Calculations with PBEsol+D4, carried out in the unnamed code, yielded the volume per atom and density of the 9 crystals of two elements shown in the table. The mean atomic mass follows from the composition and is therefore not a calculated result.

```
crystal    structure  mean atomic mass (u)  volume per atom (Å³)  density (g/cm³)
YCu        CsCl type                 76.23                  19.6              6.4
MoSi2         P6_222                 50.71                  13.0              6.5
AlN      zinc blende                 20.49                  10.3              3.3
HgS        rock salt                116.33                  19.8              9.7
MnS      zinc blende                 43.50                  14.6              5.0
TlBr       CsCl type                142.14                  31.5              7.5
SiF        CsCl type                 23.54                  13.6              2.9
Hf2S        P6_3/mmc                129.68                  18.7             11.5
In3Se     Cu3Au type                105.86                  24.7              7.1
```

The density ranges from 2.9 g/cm³ for SiF to 11.5 g/cm³ for Hf2S. Crystals with a higher density tend to have a higher mean atomic mass as well.

The tendency is not followed by MoSi2 and YCu. Although the density of MoSi2 is higher (6.5 g/cm³ against 6.4 g/cm³), its mean atomic mass is lower than that of YCu (50.71 u against 76.23 u). Crystals that contain sulfur, 3 in number, average 8.7 g/cm³ in density, while the remaining crystals average 5.6 g/cm³.